The table below covers 6 crystals that contain tin. For each one it gives the effective electron mass and formation energy as I computed them with revPBE+D3(BJ) in CP2K.

| crystal | electron mass (mₑ) | formation energy (eV/atom) |
|---|---|---|
| SnPbAsP (R3m) | 0.37 | 0.154 |
| SnPbSbP (R3m) | 0.36 | 0.196 |
| SnS2 (CdI2 type) | 0.32 | -0.571 |
| Mg2GeSnO6 (R3) | 0.30 | -2.001 |
| Rb2SnPbCl6 (P4/mmm) | 0.23 | -1.597 |
| Rb2SnPbBr6 (P4/mmm) | 0.16 | -1.448 |

Crystals with a larger effective electron mass mostly have a higher formation energy as well, though not in every case. One case that doesn't fit is Mg2GeSnO6 compared with Rb2SnPbBr6. The effective electron mass of Mg2GeSnO6 is 0.30 mₑ and that of Rb2SnPbBr6 is 0.16 mₑ, but the formation energy of Mg2GeSnO6 (-2.001 eV/atom) is lower than the -1.448 eV/atom of Rb2SnPbBr6.